For 8 crystals of four elements, the table gives the formation energy and mean nearest-neighbour distance. The calculations used PBE+D3(BJ) as implemented in the unnamed plane-wave code. The mean atomic mass follows directly from the formula and was not calculated.

| crystal | structure | formation energy (eV/atom) | mean nearest-neighbour distance (Å) | mean atomic mass (u) |
|---|---|---|---|---|
| AgBiSbI | R3m | −0.17 | 2.97 | 141.4 |
| ReW3Se2S6 | P3m1 | −0.71 | 2.43 | 90.7 |
| NaHf2HO5 | Cm | −2.67 | 1.81 | 51.2 |
| PdPtTe2Se2 | P2/m | −0.33 | 2.60 | 119.1 |
| TaNbSeO3 | P31m | −1.81 | 2.15 | 66.8 |
| Sc2TeSeS | R3m | −1.60 | 2.63 | 65.7 |
| Mo2TeSeS2 | P3m1 | −0.70 | 2.49 | 77.1 |
| Bi3Sb3Te5Se4 | Cm | −0.26 | 2.96 | 129.7 |

The highest formation energy in the table is that of AgBiSbI, −0.17 eV/atom. The lowest is that of NaHf2HO5, −2.67 eV/atom. Crystals with a higher formation energy mostly have a higher mean atomic mass as well. The tendency does not hold for Sc2TeSeS and TaNbSeO3. Although the formation energy of Sc2TeSeS is higher (−1.60 eV/atom against −1.81 eV/atom), its mean atomic mass is lower (65.7 u against 66.8 u).